We calculated ionisation energy and band gap for 9 sheets that contain germanium with PBEsol. GPAW with local orbitals was used for all runs. The results are listed below.

| crystal | ionisation energy (eV) | band gap (eV) |
|---|---|---|
| Ge2SeS | 4.52 | 1.04 |
| GeSb2Te4 | 4.72 | 0.76 |
| GeS | 4.73 | 1.31 |
| GeBi2Te4 | 4.99 | 1.01 |
| Sc2GeTe4 | 5.31 | 0.79 |
| Si6GeSn5P12 | 5.43 | 1.36 |
| Si3GeSn2P6 | 5.48 | 1.47 |
| Si3Ge2SnP6 | 5.52 | 1.61 |
| ZnGeCl6 | 7.45 | 2.60 |

The band gap and the ionisation energy tend to increase together in this table. The tendency does not hold for Ge2SeS and Sc2GeTe4. Here Ge2SeS has the larger band gap, 1.04 eV against 0.79 eV, but a lower ionisation energy, 4.52 eV against 5.31 eV. ZnGeCl6 has the largest band gap in the table, at 2.60 eV. GeSb2Te4 has the smallest, at 0.76 eV. Of the crystals listed, 3 contain tellurium. Their mean band gap is 0.85 eV, against 1.56 eV for the others.